## Band gap and ionisation energy: values for films with (11-20) faces

The following entries cover 11 films with (11-20) faces. Their band gap and ionisation energy are calculated values, obtained with r2SCAN in VASP 6.6.1. Structural relaxation had been carried out earlier with PBE.

```
crystal          crystal structure              film  band gap (eV)  ionisation energy (eV)
Al2CS(11-20)                   R3m             3.5 Å            2.2                     5.0
AlAs(11-20)               wurtzite             8.1 Å            2.1                     5.8
AlGa4As5(11-20)                R3m             4.1 Å            1.9                     5.6
SnPb4Se5(11-20)               R-3m             4.4 Å            1.6                     4.9
Pb2TeSe(11-20)                R-3m             4.5 Å            1.6                     5.0
La2Se2S(11-20)               P-6m2             9.3 Å            1.5                     4.1
Pb3Se2S(11-20)               P-3m1             8.7 Å            1.5                     4.9
Si3Sn(11-20)                  P3m1  12.2 Å, H-capped            1.1                     4.6
GeTe(11-20)                    R3m            10.6 Å            0.8                     5.0
Ge3C(11-20)                    R3m             3.7 Å            0.6                     4.8
Sb(11-20)                     R-3m             6.6 Å            0.4                     4.8
```

A larger band gap generally goes with a higher ionisation energy in this table, with some exceptions. The tendency does not hold for SnPb4Se5(11-20) and GeTe(11-20). With a band gap of 1.6 eV, SnPb4Se5(11-20) exceeds GeTe(11-20) (0.8 eV), while its ionisation energy of 4.9 eV is lower than the 5.0 eV of GeTe(11-20). Splitting the table gives a mean ionisation energy of 5.5 eV for the 3 crystals that contain aluminium and of 4.8 eV for all others. The ionisation energy ranges from 4.1 eV for La2Se2S(11-20) to 5.8 eV for AlAs(11-20).